### Calculated maximum atomic spin moments of crystals of space group Fd-3m that contain oxygen

For 11 crystals of space group Fd-3m that contain oxygen I calculated the maximum atomic spin moments with PBEsol, using VASP 6.6.1, and the following table sets out the results. I have included the mean atomic mass, but it was not calculated in the same sense as the other columns. It comes from the formula alone.

| crystal | max. spin moment of an atom (μB) | mean atomic mass (u) |
|---|---|---|
| Dy2Hf2O7 | 4.8 | 72.2 |
| Mn2Re2O7 | 4.4 | 54.0 |
| Nd2V2O7 | 2.9 | 45.7 |
| Nd2Zr2O7 | 2.8 | 53.0 |
| La2Mn2O7 | 2.8 | 45.4 |
| KFeO2 | 2.4 | 31.7 |
| Pr2V2O7 | 1.8 | 45.1 |
| La2V2O7 | 1.0 | 44.7 |
| Sc2Os2O7 | 0.5 | 52.9 |
| Cu3O4 | 0.5 | 36.4 |
| VO2 | 0.1 | 27.6 |

I find the largest maximum atomic spin moment for Dy2Hf2O7, at 4.8 μB, and the smallest for VO2, at 0.1 μB. Where the mean atomic mass is higher, the maximum atomic spin moment is mostly larger as well. Not every pair fits. For Sc2Os2O7 and KFeO2 the mean atomic mass is 52.9 u and 31.7 u, the maximum atomic spin moment 0.5 μB and 2.4 μB, so Sc2Os2O7 has the smaller maximum atomic spin moment in spite of its higher mean atomic mass. For Nd2Zr2O7 and Sc2Os2O7 the mean atomic mass is nearly the same, 53.0 u and 52.9 u, whereas the maximum atomic spin moment is clearly different, 2.8 μB and 0.5 μB.